### Computed minimum direct gaps of crystals that contain titanium

We calculated minimum direct gaps for 7 crystals that contain titanium. The method was PW91. The program was Elk. The results are listed below. Geometries were taken from a PBEsol relaxation done beforehand. Mean atomic masses were not calculated by the method. They are taken from the formula.

```
crystal                minimum direct gap (eV)  mean atomic mass (u)
TiSiC2 (P6_3mc)                          1.019                  25.0
PbTiO3 (P4mm)                            2.226                  60.6
TiSiC2 (R3m)                             1.395                  25.0
TiNiGe (half-Heusler)                    1.381                  59.7
SrTiO3 (R3m)                             2.369                  36.7
SrTiO3 (P4mm)                            2.311                  36.7
TiNiSi (half-Heusler)                    1.302                  44.9
```

Sorting by mean atomic mass gives no clear order in minimum direct gap. For the 3 crystals that contain oxygen, the minimum direct gap averages 2.302 eV. For all others it averages 1.274 eV. Compare PbTiO3 with TiNiGe. Their mean atomic masses nearly match, at 60.6 u and 59.7 u. Their minimum direct gaps do not, at 2.226 eV and 1.381 eV. The minimum direct gap ranges from 1.019 eV for TiSiC2 (P6_3mc) to 2.369 eV for SrTiO3 (R3m).